## The mean nearest-neighbour distance and surface energy of films that contain manganese

The table below holds 13 films that contain manganese. Its columns give the mean nearest-neighbour distance and surface energy. The values come from calculations with PET-OMat-S in UPET.

```json
[
  {"crystal": "Mn2PtRuP2(100)", "crystal structure": "Pmn2_1", "film": "5.4 Å", "mean nearest-neighbour distance (Å)": 2.377, "surface energy (J/m²)": 1.503},
  {"crystal": "MnSb4(110)", "crystal structure": "C2/m", "film": "3.9 Å", "mean nearest-neighbour distance (Å)": 2.713, "surface energy (J/m²)": 0.524},
  {"crystal": "MnAu4(110)", "crystal structure": "I4/m", "film": "9.1 Å", "mean nearest-neighbour distance (Å)": 2.792, "surface energy (J/m²)": 1.004},
  {"crystal": "Mn3CdTe4(10-10)", "crystal structure": "P-3m1", "film": "11.0 Å", "mean nearest-neighbour distance (Å)": 2.834, "surface energy (J/m²)": 0.288},
  {"crystal": "MnSb(10-10)", "crystal structure": "NiAs type", "film": "3.5 Å", "mean nearest-neighbour distance (Å)": 2.690, "surface energy (J/m²)": 0.754},
  {"crystal": "MnFe2Co(110)", "crystal structure": "P4mm", "film": "6.0 Å", "mean nearest-neighbour distance (Å)": 2.405, "surface energy (J/m²)": 2.452},
  {"crystal": "MnFe2(001)", "crystal structure": "Fmmm", "film": "6.0 Å", "mean nearest-neighbour distance (Å)": 2.434, "surface energy (J/m²)": 2.499},
  {"crystal": "MnAl2Si(10-10)", "crystal structure": "P6_3/mmc", "film": "3.4 Å", "mean nearest-neighbour distance (Å)": 2.246, "surface energy (J/m²)": 1.876},
  {"crystal": "MnPtSb(110)", "crystal structure": "half-Heusler", "film": "4.3 Å", "mean nearest-neighbour distance (Å)": 2.570, "surface energy (J/m²)": 0.974},
  {"crystal": "Mn2CdSi(110)", "crystal structure": "P4/mmm", "film": "3.9 Å", "mean nearest-neighbour distance (Å)": 2.559, "surface energy (J/m²)": 1.101},
  {"crystal": "MnCo3(110)", "crystal structure": "P4/mmm", "film": "3.9 Å", "mean nearest-neighbour distance (Å)": 2.364, "surface energy (J/m²)": 2.264},
  {"crystal": "MnFe3(010)", "crystal structure": "Cmmm", "film": "6.0 Å", "mean nearest-neighbour distance (Å)": 2.416, "surface energy (J/m²)": 2.548},
  {"crystal": "Mn3Ir(10-10)", "crystal structure": "P6_3/mmc", "film": "4.4 Å", "mean nearest-neighbour distance (Å)": 2.358, "surface energy (J/m²)": 2.654}
]
```

The mean nearest-neighbour distance is largest for Mn3CdTe4(10-10) (2.834 Å). It is smallest for MnAl2Si(10-10) (2.246 Å). The mean nearest-neighbour distance and the surface energy tend to move in opposite directions. A larger mean nearest-neighbour distance mostly comes with a lower surface energy. An exception appears with MnFe3(010) and MnAl2Si(10-10). Of the two, MnFe3(010) has the larger mean nearest-neighbour distance: 2.416 Å versus 2.246 Å. Its surface energy, however, is higher: 2.548 J/m² versus 1.876 J/m². We see the same break with MnFe2(001) and Mn2PtRuP2(100). For MnFe2(001), the mean nearest-neighbour distance is 2.434 Å. For Mn2PtRuP2(100), it is 2.377 Å. So MnFe2(001) has the larger mean nearest-neighbour distance of the two. Still, its surface energy is higher: 2.499 J/m² for MnFe2(001) and 1.503 J/m² for Mn2PtRuP2(100). Compare Mn2PtRuP2(100) with Mn3Ir(10-10). The mean nearest-neighbour distance is almost equal, 2.377 Å against 2.358 Å. The surface energy, however, is 1.503 J/m² against 2.654 J/m².